The table lists the formation energy and volume per atom of 8 crystals of space group I4/mmm, calculated with LDA in SIESTA 5.4.2. Mean atomic masses are taken from the formulas, while all other values are calculated.

```
crystal      formation energy (eV/atom)  volume per atom (Å³)  mean atomic mass (u)
MgN2                             -0.284                  9.51                    17
Mg2CdPbF8                        -3.107                 12.09                    43
Sr3Ga2Cl2O5                      -2.847                 14.57                    46
HfH2                             -0.774                  8.29                    60
Zn4Ni3Cu                         -0.269                 11.16                    63
Ta2O5                            -3.092                 18.25                    63
Ti2In                            -0.187                 17.63                    70
Pb4As2O                          -0.254                 25.15                   142
```

The volume per atom ranges from 8.29 Å³ for HfH2 to 25.15 Å³ for Pb4As2O. The mean atomic mass generally follows the volume per atom: a larger volume per atom mostly comes with a higher mean atomic mass.

Compare Mg2CdPbF8 and HfH2: the volume per atom is 12.09 Å³ for Mg2CdPbF8 and 8.29 Å³ for HfH2, yet the mean atomic mass of Mg2CdPbF8, 43 u, is lower than that of HfH2, 60 u. A mean volume per atom of 19.32 Å³ holds for the 3 crystals that contain oxygen, and a mean of 11.74 Å³ for all others.